The entries in the table are the volume per atom and density of 13 crystals of the WC type, computed with PBEsol in VASP 6.6.1. The column with the mean atomic mass is taken from the formula of each crystal rather than computed.

\begin{tabular}{lrrr}
\hline
crystal & volume per atom (Å³) & density (g/cm³) & mean atomic mass (u) \\
\hline
TaSb & 20.55 & 12.2 & 151.35 \\
BiP & 24.22 & 8.2 & 119.98 \\
CdAg & 18.40 & 9.9 & 110.14 \\
NaPt & 16.46 & 11.0 & 109.04 \\
HfS & 16.60 & 10.5 & 105.28 \\
PdMo & 14.74 & 11.4 & 101.19 \\
HfC & 12.78 & 12.4 & 95.25 \\
BaBe & 34.50 & 3.5 & 73.17 \\
AlSn & 24.28 & 5.0 & 72.85 \\
ScZr & 22.87 & 4.9 & 68.09 \\
NbP & 15.57 & 6.6 & 61.94 \\
LiPd & 13.48 & 7.0 & 56.68 \\
KLi & 43.74 & 0.9 & 23.02 \\
\hline
\end{tabular}

The largest volume per atom in the table belongs to KLi (43.74 Å³), the smallest to HfC (12.78 Å³). The density and the volume per atom run roughly against each other: a higher density usually comes with a smaller volume per atom. TaSb and LiPd go against this trend. TaSb has the higher density of the two (12.2 g/cm³ against 7.0 g/cm³), yet its volume per atom, 20.55 Å³, is larger than that of LiPd, 13.48 Å³. Although TaSb has the larger volume per atom, it is the denser of the two, because its atoms are heavier on average: 151.35 u against 56.68 u for LiPd. Since density is the mean atomic mass divided by the volume per atom, the heavier atoms more than make up for the extra room they occupy.